# Computed volume per atom, formation energy and band gap for crystals that contain scandium

The table lists the volume per atom, formation energy and band gap of 16 crystals that contain scandium, calculated with PBEsol in VASP 6.6.1. Mean atomic masses were taken from the chemical formulas, not from the calculations.

| crystal | structure | volume per atom (Å³) | formation energy (eV/atom) | mean atomic mass (u) | band gap (eV) |
|---|---|---|---|---|---|
| ScRh6C2S2 | Pm | 13.04 | -0.227 | 68 | 0.0 |
| LuSc3Os8 | P3m1 | 16.47 | -0.359 | 153 | 0.0 |
| La3ScN | Pm-3m | 26.34 | -0.543 | 95 | 0.0 |
| Sc3B2N5 | I4/mmm | 9.93 | -0.586 | 23 | 0.0 |
| ScZr3N | Cmcm | 18.69 | -0.817 | 67 | 0.0 |
| ScAlGaInN4 | Pm | 12.84 | -0.895 | 39 | 1.8 |
| ScCo3Rh3P4 | Pm | 12.41 | -0.902 | 59 | 0.0 |
| Sc2CuAgS4 | I-4 | 21.66 | -1.135 | 49 | 1.3 |
| YScInN3 | Cmmm | 12.78 | -1.215 | 48 | 0.5 |
| Sc5GaP6 | P4/mmm | 18.05 | -1.242 | 40 | 0.0 |
| ScAl2GeNO | R-3m | 13.83 | -1.397 | 34 | 0.0 |
| YScAlN3 | P2/c | 11.32 | -1.605 | 34 | 0.3 |
| LaScSe3 | P3m1 | 25.48 | -1.701 | 84 | 1.3 |
| YSc4N5 | C2/m | 11.83 | -2.014 | 34 | 0.0 |
| Y3Sc2In3O12 | R3 | 12.97 | -2.886 | 45 | 3.0 |
| RbScHf2O6 | P4/mmm | 14.69 | -3.104 | 58 | 1.6 |

La3ScN had the largest volume per atom, at 26.34 Å³, and Sc3B2N5 the smallest, at 9.93 Å³. A larger volume per atom tended to go with a higher mean atomic mass. An exception appeared between Sc5GaP6 and ScCo3Rh3P4. The volume per atom was 18.05 Å³ for Sc5GaP6 and 12.41 Å³ for ScCo3Rh3P4, but the mean atomic mass was 40 u and 59 u, so the mean atomic mass of Sc5GaP6 was lower. The 4 crystals that contain yttrium had a mean volume per atom of 12.22 Å³. The others had a mean of 16.95 Å³. Calculations of this kind left open whether all these crystals can be made. Several of them are known only as computed structures.